Films with (11-20) faces: ionisation energy and electron affinity

In this exercise we look at 7 films with (11-20) faces. For each one, the ionisation energy and electron affinity were calculated with PBE, using VASP. The atomic positions and cell shapes were taken from a relaxation with PBEsol.

| crystal | crystal structure | film | ionisation energy (eV) | electron affinity (eV) |
|---|---|---|---|---|
| BeGeAs2(11-20) | P3m1 | 9.5 Å | 5.09 | 4.61 |
| ZnSiN2(11-20) | R3m | 9.2 Å | 5.37 | 4.18 |
| Cd2SeS(11-20) | P3m1 | 4.2 Å | 5.98 | 3.69 |
| TlBiS2(11-20) | R-3m | 8.2 Å | 4.67 | 3.22 |
| Si2Ge(11-20) | P3m1 | 5.8 Å, H-capped | 4.77 | 3.26 |
| ScGaN2(11-20) | R3m | 6.6 Å | 4.25 | 2.58 |
| GaInSb2(11-20) | P3m1 | 4.4 Å | 5.01 | 3.74 |

Of all the crystals listed, Cd2SeS(11-20) has the highest ionisation energy, 5.98 eV, while ScGaN2(11-20) has the lowest, 4.25 eV. Comparing the columns, crystals with a higher ionisation energy mostly have a larger electron affinity as well. A departure from this is found for Cd2SeS(11-20) and BeGeAs2(11-20). Although the ionisation energy of Cd2SeS(11-20) is higher (5.98 eV versus 5.09 eV), its electron affinity is smaller (3.69 eV versus 4.61 eV).